### The formation energy, elastic constant C33 and bulk modulus of crystals that contain rhodium

Here are 8 crystals that contain rhodium, each with its formation energy, elastic constant C33 and bulk modulus. None of these numbers is measured. They come from SevenNet-l3i5 calculations that I ran in SevenNet.

| crystal | formation energy (eV/atom) | C33 (GPa) | bulk modulus (GPa) |
|---|---|---|---|
| CoRh (WC type) | 0.08 | 366.8 | 184 |
| CoRh (P3m1) | 0.06 | 353.6 | 207 |
| Co4Ni2Rh (R3m) | 0.03 | 366.1 | 217 |
| Co2RhIr (P3m1) | 0.00 | 480.2 | 275 |
| Al4CoCu2Rh (P4/mmm) | -0.56 | 222.3 | 154 |
| Al4Fe2CoRh (P4/mmm) | -0.64 | 338.0 | 209 |
| Al3NiRh (P3m1) | -0.78 | 260.7 | 151 |
| Ti2Al5Co2Rh5 (P4mm) | -0.90 | 229.5 | 202 |

I see a general tendency for the formation energy to be higher when the elastic constant C33 is higher. It is a tendency, not a law. The rule does not hold for Co2RhIr compared with CoRh (P3m1). Its elastic constant C33 is higher (480.2 GPa versus 353.6 GPa), but its formation energy is lower (0.00 eV/atom versus 0.06 eV/atom). Al3NiRh and Al4CoCu2Rh also go against the trend. With 260.7 GPa, the elastic constant C33 of Al3NiRh is higher than the 222.3 GPa of Al4CoCu2Rh, but its formation energy is lower, at -0.78 eV/atom compared with -0.56 eV/atom. The 4 crystals that contain aluminium average -0.72 eV/atom in formation energy. The remaining ones average 0.04 eV/atom.